**Table of volume per atom and maximum zone-centre phonon frequency without LO shift for crystals of space group I-4m2**

For 17 crystals of space group I-4m2, the volume per atom and maximum zone-centre phonon frequency without LO shift were computed with r2SCAN, using the unnamed plane-wave code. The results are given in the table.

```
crystal     volume per atom (Å³)  max. phonon at Γ, no LO shift (cm⁻¹)
In2CuAsS2                   23.5                                   305
Ga3As2N                     18.4                                   452
PdPtGe                      16.5                                   223
TiSiO4                      10.0                                   810
Ta2Mo2CN                    12.8                                   665
ZrZnAgC2                    18.9                                   625
LuScV2O8                    12.2                                   940
TaNb2VC4                    10.7                                   673
TiNbAl2                     16.5                                   359
GaIn2Bi3                    36.4                                   177
Mg2Zn2CdS5                  21.9                                   396
HfSi4Ge5                    22.7                                   396
Mg2Zn3SeS4                  21.4                                   401
In3SbP2                     28.7                                   304
Zr2HfNbN4                   11.6                                   524
GeSb2Se4                    26.1                                   137
AlGa4P5                     20.3                                   465
```

Of all the crystals listed, LuScV2O8 has the highest maximum zone-centre phonon frequency without LO shift, at 940 cm⁻¹. The lowest value belongs to GeSb2Se4, at 137 cm⁻¹. The maximum zone-centre phonon frequency without LO shift and the volume per atom tend to move in opposite directions here: a higher maximum zone-centre phonon frequency without LO shift usually comes with a smaller volume per atom. The trend does not hold for Mg2Zn2CdS5 and PdPtGe. The maximum zone-centre phonon frequency without LO shift is 396 cm⁻¹ for Mg2Zn2CdS5 and 223 cm⁻¹ for PdPtGe, while the volume per atom is 21.9 Å³ and 16.5 Å³ respectively, so the volume per atom of Mg2Zn2CdS5 is larger. Averaged over the 3 crystals that contain germanium, the maximum zone-centre phonon frequency without LO shift is 252 cm⁻¹. For the remaining crystals the mean is 507 cm⁻¹.